# Electron mean free path at 300 K and formation energy for a set of crystals that contain silicon

With r2SCAN in the unnamed plane-wave code, the electron mean free path at 300 K and formation energy were calculated for 14 crystals that contain silicon. The table collects the results.

```
crystal      structure  electron mean free path at 300 K (nm)  formation energy (eV/atom)
VMo2SiC4          P3m1                                   4.15                        0.18
NbWSi2Ge2         Cmmm                                  13.13                       −0.20
Ni2Si           I4/mmm                                  20.25                       −0.38
V3WSi2            Fmm2                                   1.81                       −0.41
Ti2NbSi4Ge2       C222                                  12.83                       −0.46
TaNi6Si4         P-6m2                                   4.67                       −0.52
TiNi6Si4         P-6m2                                   4.40                       −0.59
ZrTiSi4           Amm2                                  14.79                       −0.60
Zr3WSi2           Fmm2                                   4.68                       −0.63
Ti3MoSi2          Fmm2                                   3.40                       −0.67
Pd2Si            P-62m                                   9.04                       −0.69
TiTa2Si2        P4/mbm                                  13.03                       −0.73
Lu2AlSi2          Immm                                   8.15                       −0.74
Nb4AlSiN2        P-6m2                                   2.67                       −0.78
```

As far as this table goes, formation energy does not follow electron mean free path at 300 K in any clear way. The longest electron mean free path at 300 K in the table belongs to Ni2Si, at 20.25 nm, and the shortest to V3WSi2, at 1.81 nm. With electron mean free path at 300 K values of 13.13 nm and 13.03 nm, NbWSi2Ge2 and TiTa2Si2 are almost alike in this respect. Their formation energy, however, differs clearly, at −0.20 eV/atom and −0.73 eV/atom.